### Crystals that contain silicon, calculated density of states near the Fermi level, mean nearest-neighbour distance and density

Calculated density of states near the Fermi level, mean nearest-neighbour distance and density for 9 crystals that contain silicon. Method MS2, program VASP. Note on mean atomic mass: derived from the formula only.

```json
[
  {"crystal": "OsSi (CsCl type)", "DOS within 0.2 eV of the Fermi level (states/eV per atom)": 0.1, "mean nearest-neighbour distance (Å)": 2.5397, "mean atomic mass (u)": 109.16, "density (g/cm³)": 14.37},
  {"crystal": "IrSi (CsCl type)", "DOS within 0.2 eV of the Fermi level (states/eV per atom)": 1.1, "mean nearest-neighbour distance (Å)": 2.5749, "mean atomic mass (u)": 110.15, "density (g/cm³)": 13.92},
  {"crystal": "HfCo2Si2 (I4/mmm)", "DOS within 0.2 eV of the Fermi level (states/eV per atom)": 0.4, "mean nearest-neighbour distance (Å)": 2.3406, "mean atomic mass (u)": 70.51, "density (g/cm³)": 9.07},
  {"crystal": "Ni3Si (Cu3Au type)", "DOS within 0.2 eV of the Fermi level (states/eV per atom)": 0.6, "mean nearest-neighbour distance (Å)": 2.4408, "mean atomic mass (u)": 51.04, "density (g/cm³)": 8.24},
  {"crystal": "Nb3Si (Cu3Au type)", "DOS within 0.2 eV of the Fermi level (states/eV per atom)": 1.0, "mean nearest-neighbour distance (Å)": 2.8604, "mean atomic mass (u)": 76.70, "density (g/cm³)": 7.70},
  {"crystal": "TiW2Si2C5 (R3m)", "DOS within 0.2 eV of the Fermi level (states/eV per atom)": 0.4, "mean nearest-neighbour distance (Å)": 1.9405, "mean atomic mass (u)": 53.18, "density (g/cm³)": 7.49},
  {"crystal": "ZrCo2Si2 (I4/mmm)", "DOS within 0.2 eV of the Fermi level (states/eV per atom)": 0.4, "mean nearest-neighbour distance (Å)": 2.3517, "mean atomic mass (u)": 53.05, "density (g/cm³)": 6.70},
  {"crystal": "MnSi (CsCl type)", "DOS within 0.2 eV of the Fermi level (states/eV per atom)": 1.0, "mean nearest-neighbour distance (Å)": 2.3942, "mean atomic mass (u)": 41.51, "density (g/cm³)": 6.52},
  {"crystal": "TiMo2Si2C5 (R3m)", "DOS within 0.2 eV of the Fermi level (states/eV per atom)": 0.4, "mean nearest-neighbour distance (Å)": 1.9366, "mean atomic mass (u)": 35.60, "density (g/cm³)": 5.02}
]
```

Range of mean nearest-neighbour distance: from 1.9366 Å for TiMo2Si2C5 to 2.8604 Å for Nb3Si. Crystals with a higher mean atomic mass mostly have a larger mean nearest-neighbour distance as well. Exception: HfCo2Si2 has the higher mean atomic mass (70.51 u vs 51.04 u for Ni3Si), but its mean nearest-neighbour distance is smaller (2.3406 Å vs 2.4408 Å). TiW2Si2C5 against MnSi is a further case. The mean atomic mass of TiW2Si2C5 is higher (53.18 u against 41.51 u), while its mean nearest-neighbour distance, at 1.9405 Å, is smaller than the 2.3942 Å found for MnSi.